**Calculated band gaps for crystals that contain boron**

We now look at 10 crystals that contain boron. Their band gaps, as given below, come from optB88-vdW calculations carried out in CP2K 2026.2. The crystal structures were not relaxed with the same method. That step had already been done with PBE+D3(BJ). The mean atomic mass follows from the formula and does not depend on the calculations.

```
crystal    structure  mean atomic mass (u)  band gap (eV)
Al3B5N8         P3m1                 15.44          0.000
AlGa2B3N6       Amm2                 23.57          2.268
ScAl2BN4          Cm                 20.72          2.015
AlB3N4          Pmm2                 14.43          2.691
ScB7N8          Imm2                 14.54          0.000
Al2BAsN4          Cm                 24.47          0.817
ScB5N6           R32                 15.25          2.352
InB7N8          Imm2                 18.91          0.000
InB5N6           R32                 21.08          3.254
Al3B5P8         P3m1                 23.92          0.000
```

AlB3N4 and ScB7N8 have nearly the same mean atomic mass (14.43 u and 14.54 u), yet their values of band gap differ clearly: 2.691 eV against 0.000 eV. If we compare the mean atomic mass with the band gap, no consistent pattern appears for these crystals.